# Crystals of space group Pm, calculated net spin moment per atom, degree of spin polarisation near the Fermi level and formation energy

For 7 crystals of space group Pm, the net spin moment per atom, degree of spin polarisation near the Fermi level and formation energy were calculated with PBEsol using Quantum ESPRESSO 7.5. The results are given below.

```
crystal      net moment per atom (μB)  degree of spin polarisation (%)  formation energy (eV/atom)
Co6NiRu                           1.3                            46.84                        0.09
Co6NiCu                           1.3                            73.06                        0.06
MnCo2Pd5                          1.1                            59.46                        0.00
Fe3PtB4                           0.3                            64.34                       -0.29
CoRu3Si2Ge2                       0.1                             7.45                       -0.41
ZrVW2Si4                          0.1                             8.91                       -0.37
CoPtRu2Si4                        0.0                             5.24                       -0.66
```

In most cases, a larger net spin moment per atom goes with a higher formation energy. Crystals that contain silicon, 3 in number, average a formation energy of -0.48 eV/atom. The rest average -0.03 eV/atom.